Net spin moment per atom, volume per atom and band gap of crystals of three elements

For 8 crystals of three elements, the net spin moment per atom, volume per atom and band gap were calculated with the unnamed code at the r2SCAN+rVV10 level and are given in the table. The column of mean atomic mass is derived from the formula of each crystal rather than calculated.

| crystal | structure | mean atomic mass (u) | net moment per atom (μB) | volume per atom (Å³) | band gap (eV) |
|---|---|---|---|---|---|
| FeNiPt2 | P4/mmm | 126.17 | 1.284 | 13.375 | 0.0 |
| MnSnSe4 | C2/m | 81.59 | 0.493 | 23.759 | 0.0 |
| SrEu3O4 | Pm-3m | 75.94 | 2.619 | 16.120 | 0.0 |
| PrNi2Si2 | I4/mmm | 62.89 | 0.426 | 15.427 | 0.0 |
| BiFeO3 | R3c | 62.56 | 0.000 | 12.253 | 1.9 |
| TaCrO4 | I4_1md | 49.49 | 0.500 | 10.789 | 2.0 |
| InMoO4 | Cmmm | 45.79 | 0.167 | 11.945 | 0.7 |
| MnSnO3 | R-3 | 44.33 | 1.000 | 11.916 | 0.6 |

There is a tendency for the volume per atom to be smaller in crystals whose band gap is larger. One exception is BiFeO3. Its band gap is larger than that of MnSnO3 (1.9 eV against 0.6 eV), but its volume per atom, 12.253 Å³, is larger than that of MnSnO3, 11.916 Å³. Of the crystals in the table, 5 contain oxygen. Their mean band gap is 1.0 eV, while that of the others is 0.0 eV.